Using GPAW at the PBEsol level, we calculated the lattice parameter a, longitudinal speed of sound, Debye temperature and elastic constant C13 of 6 crystals of space group P4/nmm that contain tellurium. The values are listed below.

```
crystal,a (Å),longitudinal speed of sound (km/s),elastic Debye temperature (K),C13 (GPa)
ZrSiTe,3.7013,4.877,356.5,62
CaAgTeF,4.1146,3.953,254.2,46
HfSiTe,3.6472,3.670,271.6,42
NaLiTe,4.4899,3.554,232.7,16
KNaTe,4.9759,3.180,182.7,13
CsLiTe,4.9913,2.646,152.9,12
```

If the crystals are compared in pairs, the one with the larger lattice parameter a usually has the lower Debye temperature. The trend does not hold everywhere. Compare ZrSiTe and HfSiTe, with a lattice parameter a of 3.7013 Å and 3.6472 Å respectively. Although ZrSiTe has the larger lattice parameter a, its Debye temperature of 356.5 K is higher than the 271.6 K found for HfSiTe. The largest lattice parameter a here is that of CsLiTe, 4.9913 Å, and the smallest is found for HfSiTe, 3.6472 Å.